## Distance to the site's neighbours and substitution energy of point defects in crystals that contain tellurium

Distance to the site's neighbours and substitution energy of 16 point defects in crystals that contain tellurium, from PBEsol calculations in the unnamed plane-wave code.

| crystal | crystal structure | defect | mean distance to neighbours (Å) | substitution energy (eV) |
|---|---|---|---|---|
| ThGeTe | I4/mmm | Cl-doped, cell of 30 atoms | 3.447 | -0.71 |
| ZnCu2SiTe4 | I-42m | Fe-doped, cell of 32 atoms | 2.518 | 0.82 |
| InCuTe2 | I-42d | Zn-doped, cell of 32 atoms | 2.647 | 0.15 |
| GaBiTeO6 | P312 | Al-doped, cell of 54 atoms | 1.920 | -2.93 |
| Zr5Te4 | I4/m | Ti-doped, cell of 27 atoms | 2.910 | 0.47 |
| MoTe2 | – | Bi-doped, sheet, cell of 36 atoms | 2.862 | 1.45 |
| MgHg4Te5 | I-4m2 | Ga-doped, cell of 30 atoms | 2.686 | 0.20 |
| WMoTe4 | – | Cr-doped, sheet, cell of 36 atoms | 2.622 | 0.08 |
| MgZn3TeS3 | P3m1 | Sb-doped, cell of 32 atoms | 2.539 | 1.10 |
| ZnCu2GeTe4 | I-4 | Cd-doped, cell of 32 atoms | 2.765 | 0.19 |
| BiSb3Te6 | – | I-doped, sheet, cell of 30 atoms | 3.269 | -0.17 |
| PdPtTe4 | P2/m | Co-doped, cell of 24 atoms | 2.543 | 0.48 |
| ZnCdTe2 | Cm | Sb-doped, cell of 32 atoms | 3.037 | 2.28 |
| NbCoTe2 | – | Mg-doped, sheet, cell of 32 atoms | 2.841 | 0.24 |
| ZnTe | zinc blende | Hf-doped, cell of 32 atoms | 2.764 | 1.99 |
| Cd3Hg3Te4Se2 | Cm | I-doped, cell of 24 atoms | 3.088 | 0.36 |

Between substitution energy and distance to the site's neighbours there is no clear trend in these data.

The defects are neutral, and their energies refer to atoms exchanged with the pure elements.